The table lists the effective electron mass and mean nearest-neighbour distance of 7 crystals that contain phosphorus, calculated with SCAN in GPAW 26.7.0.

```
crystal               electron mass (mₑ)  mean nearest-neighbour distance (Å)
GaBP2 (P3m1)                       0.317                               2.0850
VFeP (half-Heusler)                0.468                               2.2965
TiCoP (half-Heusler)               2.582                               2.3437
LiZnP (half-Heusler)               0.316                               2.4649
Li3P (P6_3/mmc)                    0.310                               2.4756
Li2Zn2AsP (P-4m2)                  0.293                               2.4932
Na3P (P6_3/mmc)                    0.138                               2.8679
```

When we move to crystals whose effective electron mass is larger, the mean nearest-neighbour distance mostly becomes smaller. Compare TiCoP with GaBP2: the effective electron mass is 2.582 mₑ for TiCoP and 0.317 mₑ for GaBP2, while the mean nearest-neighbour distance is 2.3437 Å and 2.0850 Å. So the crystal with the larger effective electron mass here has the larger mean nearest-neighbour distance. The mean nearest-neighbour distance ranges from 2.0850 Å for GaBP2 to 2.8679 Å for Na3P.